Minimum direct gaps across crystals of space group Cmmm, calculated values

For 13 crystals of space group Cmmm I calculated the minimum direct gaps with PBEsol in Quantum ESPRESSO 7.5. The results are in the table that follows. Unlike the calculated columns, the mean atomic mass needs nothing beyond the formula.

| crystal | minimum direct gap (eV) | mean atomic mass (u) |
|---|---|---|
| ZrTi2SiO8 | 1.85 | 29 |
| Li6ICl5 | 5.46 | 29 |
| ZrTi2GeO8 | 1.89 | 32 |
| Li3TaNb2O9 | 2.08 | 35 |
| Sc2AlInN4 | 0.86 | 36 |
| Na6ICl5 | 4.45 | 37 |
| Na3TaNb2O9 | 2.08 | 39 |
| TiSnS2O2 | 0.53 | 44 |
| TaAlO4 | 1.87 | 45 |
| Ba2SrZr3O9 | 3.41 | 52 |
| Cs3TaNb2O9 | 1.46 | 61 |
| Ba3Zr2HfO9 | 3.48 | 61 |
| InTl2I3 | 1.23 | 151 |

I find the largest minimum direct gap for Li6ICl5, 5.46 eV, and the smallest minimum direct gap for TiSnS2O2, 0.53 eV. Comparing minimum direct gap with mean atomic mass across these crystals gives no recognisable trend. Mean minimum direct gap: 3.71 eV for the 3 crystals that contain iodine, 1.95 eV for the others.

Some of these crystals exist only on paper, and calculations like these do not show which of them can be made.